Below are 8 films with (11-20) faces with their electron affinity, band gap and ionisation energy. All values were calculated in GPAW at the HSE06@PBE level. Structures were relaxed beforehand with PBE.

```
crystal	crystal structure	film	electron affinity (eV)	band gap (eV)	ionisation energy (eV)
Al2O3(11-20)	R3m	10.6 Å	3.0	5.0	8.053
GaAl3N4(11-20)	P3m1	6.3 Å	3.0	3.7	6.717
Zn3Se2S(11-20)	P3m1	6.0 Å	3.5	3.1	6.554
ZnCdSe2(11-20)	R3m	12.6 Å	4.2	2.1	6.291
AlGa2As3(11-20)	P3m1	4.1 Å	3.4	2.4	5.762
NaSbSeS(11-20)	R3m	6.1 Å	3.8	1.3	5.148
BiSb(11-20)	R3m	6.7 Å	4.2	0.5	4.681
Li3As(11-20)	P6/mmm	4.5 Å	2.2	1.7	3.886
```

Range of ionisation energy: from 3.886 eV for Li3As(11-20) up to 8.053 eV for Al2O3(11-20). The ionisation energy broadly follows the band gap: a larger band gap usually comes with a higher ionisation energy.

Against the trend, AlGa2As3(11-20) has an ionisation energy of 5.762 eV, lower than the 6.291 eV of ZnCdSe2(11-20), even though its band gap of 2.4 eV is larger than the 2.1 eV of ZnCdSe2(11-20). Mean ionisation energy: 6.844 eV for the 3 crystals that contain aluminium, 5.312 eV for the rest.